For 7 crystals of space group F-43m that contain oxygen, the formation energy and maximum atomic spin moment were calculated at the LDA level using VASP. The results are collected in the following table. Note on the columns: the mean atomic mass is obtained from the formula, not from the calculations.

| crystal | mean atomic mass (u) | formation energy (eV/atom) | max. spin moment of an atom (μB) |
|---|---|---|---|
| GaIn4CuO8 | 51.5 | -1.7112 | 0.2 |
| CdNi4HgO8 | 48.3 | -1.0237 | 0.4 |
| V4ZnCdO8 | 36.4 | -2.3030 | 0.5 |
| V4BeCdO8 | 32.4 | -2.5061 | 0.5 |
| MgCdNi4O8 | 35.7 | -1.3802 | 0.6 |
| CaCdNi4O8 | 36.8 | -1.4089 | 0.6 |
| Ti2MnO4 | 30.7 | -2.7774 | 4.1 |

The maximum atomic spin moment and the mean atomic mass tend to run in opposite directions: where the maximum atomic spin moment is larger, the mean atomic mass is usually lower. Compare CaCdNi4O8 and V4BeCdO8: the maximum atomic spin moment is 0.6 μB for CaCdNi4O8 and 0.5 μB for V4BeCdO8, so CaCdNi4O8 has the larger maximum atomic spin moment. Its mean atomic mass, however, is higher: 36.8 u against 32.4 u. The maximum atomic spin moment is largest for Ti2MnO4 and smallest for GaIn4CuO8, at 4.1 μB and 0.2 μB respectively.